The following table contains 16 crystals that contain oxygen. For each, the mean nearest-neighbour distance and band gap were computed with TM in VASP.

```
crystal,structure,mean nearest-neighbour distance (Å),band gap (eV)
TiSi3O8,Cmmm,1.7969,1.838
SrO,rock salt,2.5855,3.126
Cd2BiSbO6,R3,2.0929,1.782
CaO,rock salt,2.4061,3.605
BiO2,C2/c,2.1283,1.248
HfO2,P4_2/nmc,2.0584,4.644
SrMnSeO6,P312,1.9032,1.145
HfO2,rutile,2.0809,3.983
TeO3,R-3c,1.9327,1.591
Ba2ScZrO6,Fm-3m,2.2704,0.000
Cu2PbO2,I4_1/amd,1.9805,0.694
TeO2,P4_12_12,1.9130,3.021
ZrO2,P4_2/nmc,2.0804,4.104
TiSnO4,I4_1md,1.9799,1.841
LaSnO,P4/nmm,2.6099,0.000
Ga2O3,R-3c,1.9349,2.715
```

No crystal in the table exceeds the mean nearest-neighbour distance of LaSnO, which is 2.6099 Å, and none falls below that of TiSi3O8, which is 1.7969 Å. The band gap and the mean nearest-neighbour distance do not appear to be related in any systematic way here.